The table below lists the calculated band gap and ionisation energy of 6 sheets that contain gallium, obtained with PBEsol in GPAW 26.7.0. All calculations start from structures that had already been relaxed with PBE.

```
crystal        band gap (eV)  ionisation energy (eV)
GaGeSbSe4               0.33                     5.2
GaSb3Te4Se2             0.56                     5.0
Al7GaTe2Se2S4           1.42                     5.4
Ga3Se2S                 1.91                     5.9
GaS                     2.34                     6.3
LiGaCl4                 3.25                     7.8
```

Of all entries, LiGaCl4 shows the largest band gap, 3.25 eV, and GaGeSbSe4 the smallest, 0.33 eV. Broadly, crystals with a higher ionisation energy also tend to have a larger band gap. Not every crystal follows this pattern. Compare GaGeSbSe4 and GaSb3Te4Se2, whose ionisation energy values are 5.2 eV and 5.0 eV, respectively. Although the ionisation energy of GaGeSbSe4 is higher, its band gap (0.33 eV) is smaller than that of GaSb3Te4Se2 (0.56 eV).